# Survey of density of states near the Fermi level and mean nearest-neighbour distance across crystals of space group R3m that contain antimony

The table below lists the density of states near the Fermi level and mean nearest-neighbour distance of 15 crystals of space group R3m that contain antimony, calculated with LDA in SIESTA. It should be added that the mean atomic mass follows from the formula alone and is not an outcome of the calculations. It should be kept in mind that such calculations do not show whether every one of these crystals can be synthesised. Some are known only on paper.

```
crystal     DOS within 0.2 eV of the Fermi level (states/eV per atom)  mean nearest-neighbour distance (Å)  mean atomic mass (u)
VGe2Sb                                                           0.76                               2.5663                    79
NiSnSb2                                                          0.62                               2.5329                   105
TaGe2Sb                                                          0.57                               2.6304                   112
NiAgSbCl                                                         0.51                               2.4907                    81
MgSiSb2                                                          0.34                               2.6031                    74
SrCu3AuSb2                                                       0.30                               2.6862                   103
AlInSbN                                                          0.24                               2.1470                    69
B2SbN                                                            0.19                               1.7709                    39
SrAg3AuSb2                                                       0.19                               2.8472                   122
In5Sb4N                                                          0.17                               2.6076                   108
AlSbP2                                                           0.17                               2.4160                    53
In4Sb2PN                                                         0.16                               2.4879                    93
GaInBiSb                                                         0.09                               2.7404                   129
In5Sb4As                                                         0.05                               2.7483                   114
Ga2SbP                                                           0.04                               2.4252                    73
```

The largest mean nearest-neighbour distance in the table belongs to SrAg3AuSb2, with 2.8472 Å. At the other end of the range lies B2SbN, with 1.7709 Å. In the majority of cases, the crystals of larger mean nearest-neighbour distance are also those of higher mean atomic mass. MgSiSb2 and In4Sb2PN go against this tendency. MgSiSb2 has the larger mean nearest-neighbour distance of the two (2.6031 Å against 2.4879 Å). Yet its mean atomic mass is lower: 74 u against 93 u. A further exception concerns SrCu3AuSb2 and In5Sb4N: SrCu3AuSb2 has the larger mean nearest-neighbour distance (2.6862 Å against 2.6076 Å), yet its mean atomic mass is lower than that of In5Sb4N (103 u against 108 u). For TaGe2Sb the mean nearest-neighbour distance is 2.6304 Å, for MgSiSb2 it is 2.6031 Å, practically the same. Their mean atomic mass, however, is 112 u and 74 u respectively.